### Computed density of states near the Fermi level, mean nearest-neighbour distance and energy above the bulk of selected sheets that contain hafnium

We report calculated density of states near the Fermi level, mean nearest-neighbour distance and energy above the bulk for 13 sheets that contain hafnium. Calculations used PBE+D3(BJ) in VASP.

| crystal | form | DOS within 0.2 eV of the Fermi level (states/eV per atom) | mean nearest-neighbour distance (Å) | energy above the bulk (J/m²) |
|---|---|---|---|---|
| HfSnSe2S2 | 2 layers | 0.170 | 2.6075 | 0.380 |
| Hf4Te4SeS3 | 2 layers | 0.182 | 2.6589 | 0.454 |
| Hf2Te2SeS | 2 layers | 0.185 | 2.6682 | 0.452 |
| Hf3Te3Se2S | single layer | 0.220 | 2.6912 | 0.446 |
| HfTeS | 4 layers | 0.225 | 2.6479 | 0.443 |
| Hf3TaSe8 | 2 layers | 0.290 | 2.6361 | 0.494 |
| HfPbPN | single layer | 0.353 | 2.3978 | 0.697 |
| HfTaSe4 | 3 layers | 0.381 | 2.6138 | 0.559 |
| HfNbSe4 | 2 layers | 0.429 | 2.6190 | 0.558 |
| HfTaTe2Se2 | single layer | 0.501 | 2.6837 | 0.555 |
| HfTaTe2S2 | 2 layers | 0.504 | 2.5994 | 0.568 |
| HfMoS4 | single layer | 0.507 | 2.4481 | 0.510 |
| HfTaTe4 | 2 layers | 0.515 | 2.8156 | 0.618 |

- The data show a general trend of energy above the bulk rising with density of states near the Fermi level.
- HfMoS4 deviates from this trend: its density of states near the Fermi level (0.507 states/eV per atom) exceeds that of HfPbPN (0.353 states/eV per atom), yet its energy above the bulk (0.510 J/m²) is lower than that of HfPbPN (0.697 J/m²).
- The density of states near the Fermi level ranges from 0.170 states/eV per atom for HfSnSe2S2 to 0.515 states/eV per atom for HfTaTe4.
- The 5 crystals that contain tantalum have a mean density of states near the Fermi level of 0.438 states/eV per atom, against 0.284 states/eV per atom for the remainder.